# Calculated density and lattice parameter c of crystals of space group P2/m that contain antimony

This table contains 7 crystals of space group P2/m that contain antimony together with their density and lattice parameter c. None of the values were taken from elsewhere, since I calculated all of them with SevenNet-l3i5 in SevenNet.

```
crystal     density (g/cm³)  c (Å)
MnCoSb4               7.670   6.55
Mn3FeSb4              7.592   7.00
AlAgSb4O12            6.078   5.26
AlAuSb4O12            6.653   5.26
AlCuSb4O12            6.037   5.20
Fe3NiSb4              8.649   6.83
CoOsSb4               9.647   6.62
```

Crystals with a higher density mostly have a larger lattice parameter c as well, though this is a tendency and not a strict rule. An example that breaks the pattern is CoOsSb4 compared with Mn3FeSb4. Its density (9.647 g/cm³) is higher than that of Mn3FeSb4 (7.592 g/cm³), and still its lattice parameter c (6.62 Å) is smaller than the 7.00 Å of Mn3FeSb4. The density ranges from 6.037 g/cm³ for AlCuSb4O12 to 9.647 g/cm³ for CoOsSb4. The mean density is 6.256 g/cm³ among the 3 crystals that contain oxygen and 8.389 g/cm³ among those that do not.